**Density and volume per atom of crystals of space group I4/mmm**

Each row is one of 9 crystals of space group I4/mmm, and the columns give its density and volume per atom as calculated with PBE using the unnamed plane-wave code.

| crystal | density (g/cm³) | volume per atom (Å³) |
|---|---|---|
| Cs2Cu | 2.98 | 61.13 |
| Mg4SiS2 | 1.95 | 23.10 |
| KAs3 | 4.84 | 22.65 |
| MgCd3S4 | 5.05 | 20.13 |
| Si3B | 3.18 | 12.41 |
| Mn | 7.42 | 12.29 |
| AlC | 3.32 | 9.74 |
| NiO | 6.48 | 9.57 |
| HfH8 | 6.22 | 5.53 |

Cs2Cu has the largest volume per atom, 61.13 Å³, and HfH8 the smallest, 5.53 Å³. Compare the volume per atom and density columns: a larger volume per atom tends to go with a lower density. Not every pair follows this. For KAs3 and Si3B the volume per atom is 22.65 Å³ and 12.41 Å³, and the density is 4.84 g/cm³ and 3.18 g/cm³, so KAs3 has the larger volume per atom but the higher density. The heavier atoms of KAs3 decide the matter. With a mean atomic mass of 65.97 u against 23.77 u, KAs3 is denser than Si3B despite its larger volume per atom. MgCd3S4 and AlC also break the trend. Of the two, MgCd3S4 has the larger volume per atom, 20.13 Å³ compared with 9.74 Å³, yet its density, 5.05 g/cm³, is higher than that of AlC, 3.32 g/cm³. Density is mean atomic mass over volume per atom. For MgCd3S4 the mass is 61.22 u and for AlC it is 19.50 u, so MgCd3S4 ends up denser even though its volume per atom is larger. A similar volume per atom does not mean a similar density. Si3B and Mn have a volume per atom of 12.41 Å³ and 12.29 Å³, but a density of 3.18 g/cm³ and 7.42 g/cm³.